**Poisson's ratio and elastic constant C33 across crystals of space group R3m that contain phosphorus**

For 12 crystals of space group R3m that contain phosphorus, Poisson's ratio and elastic constant C33 were calculated with PET-OMat-S, using UPET 0.3.1. The results are tabulated below.

<table>
<tr><th>crystal</th><th>Poisson's ratio</th><th>C33 (GPa)</th></tr>
<tr><td>GaIn2B2P5</td><td>0.285</td><td>201</td></tr>
<tr><td>Al8SbAs2P5</td><td>0.262</td><td>148</td></tr>
<tr><td>Al5As3P2</td><td>0.257</td><td>147</td></tr>
<tr><td>Ga8SbAs2P5</td><td>0.238</td><td>138</td></tr>
<tr><td>Al7Sb2As2P3</td><td>0.264</td><td>134</td></tr>
<tr><td>ScAlP2</td><td>0.386</td><td>130</td></tr>
<tr><td>AlIn4P5</td><td>0.272</td><td>125</td></tr>
<tr><td>AlInSbP</td><td>0.266</td><td>107</td></tr>
<tr><td>In8SbAs2P5</td><td>0.287</td><td>99</td></tr>
<tr><td>InHgPSe</td><td>0.302</td><td>98</td></tr>
<tr><td>K4BeAsP</td><td>0.288</td><td>41</td></tr>
<tr><td>Y2MgP2Br2</td><td>0.336</td><td>39</td></tr>
</table>

As a rule, the elastic constant C33 is lower in crystals whose Poisson's ratio is higher. Compare GaIn2B2P5 and Ga8SbAs2P5: Poisson's ratio is 0.285 and 0.238, elastic constant C33 is 201 GPa and 138 GPa. So GaIn2B2P5 has the higher Poisson's ratio but the higher elastic constant C33. The Poisson's ratio of GaIn2B2P5 and In8SbAs2P5 is almost equal, 0.285 and 0.287. Their elastic constant C33 differs clearly: 201 GPa against 99 GPa. The 6 crystals that contain arsenic have a mean Poisson's ratio of 0.266. The others average 0.308.